Computed values of minimum direct gaps for crystals of space group P-4m2

GPAW calculations at the RPBE level were carried out for 11 crystals of space group P-4m2, and the resulting minimum direct gaps are tabulated below. The crystal structures were relaxed beforehand with PBE. The mean atomic mass given in the table is derived from the formula, not from the calculations.

```
crystal,mean atomic mass (u),minimum direct gap (eV)
TaBiO4,75.7,1.46
Ca2PbP2,69.9,0.64
Cs2Ge2Br3Cl3,75.7,0.93
Cd4Te3S,108.1,0.68
Zr3HfO8,48.3,4.16
Cs2Sn2Br3Cl3,84.9,0.88
Mg4Te3S,64.0,2.18
GaInP2,61.6,0.90
GaAlN2,31.2,2.74
YTaO4,55.6,2.84
Cs2Pb2Br3Cl3,102.6,2.03
```

Among the crystals listed, Zr3HfO8 has the largest minimum direct gap, at 4.16 eV, and Ca2PbP2 the smallest, at 0.64 eV. The minimum direct gap is mostly smaller where the mean atomic mass is higher. Against this trend, the minimum direct gap of Cs2Pb2Br3Cl3 (2.03 eV) is larger than that of Ca2PbP2 (0.64 eV), even though the mean atomic mass of Cs2Pb2Br3Cl3 (102.6 u) is higher than that of Ca2PbP2 (69.9 u). In the series Cs2Ge2Br3Cl3 0.93 eV, Cs2Sn2Br3Cl3 0.88 eV, Cs2Pb2Br3Cl3 2.03 eV, a single element is replaced by the next one down its group, but the minimum direct gap does not change in one direction throughout. A mean minimum direct gap of 2.82 eV is found for the 3 crystals that contain oxygen, compared with 1.37 eV for the remainder.